# Work function and density of states near the Fermi level of films that contain silicon: calculated values

For 12 films that contain silicon, the work function and density of states near the Fermi level were computed at the PBE level with SIESTA 5.4.2. The values are given in the table. The calculations were carried out on structures relaxed with PBEsol.

```
crystal           crystal structure                    film  work function (eV)  DOS within 0.2 eV of the Fermi level (states/eV per atom)
MnCo2Si(110)                Heusler                   7.9 Å               4.573                                                      0.682
Ni2Pd3PtSi3(010)               Amm2                  10.6 Å               4.568                                                      0.310
CoCuSi4(11-20)                 R-3m                   7.7 Å               4.525                                                      0.312
TiPdSi2(100)                 Pmn2_1                   5.9 Å               4.428                                                      0.636
WSi2(001)                    I4/mmm                   7.8 Å               4.414                                                      0.572
Ru2SiC(100)                    P2_1                   4.4 Å               4.330                                                      0.386
Ta2NbSi3Ge3(001)                 C2                  13.3 Å               4.282                                                      0.505
Ni2SiGe(001)                 P2_1/m                  11.3 Å               4.245                                                      0.422
MgAlSi2Sn(11-20)                  –  8 Å, Sn at the surface               4.134                                                      0.295
Ta3Si2Ge4(001)                 C222                   6.7 Å               4.046                                                      0.979
Ti2Si3Ge(100)                    C2                   8.4 Å               4.031                                                      0.474
TiTaSi4(110)                   F222                   4.1 Å               3.885                                                      0.704
```

- The density of states near the Fermi level ranged from 0.295 states/eV per atom for MgAlSi2Sn(11-20) to 0.979 states/eV per atom for Ta3Si2Ge4(001).
- The density of states near the Fermi level and the work function did not follow each other in any evident way.
- A mean density of states near the Fermi level of 0.729 states/eV per atom was found for the 3 crystals that contain tantalum, and one of 0.454 states/eV per atom for the rest.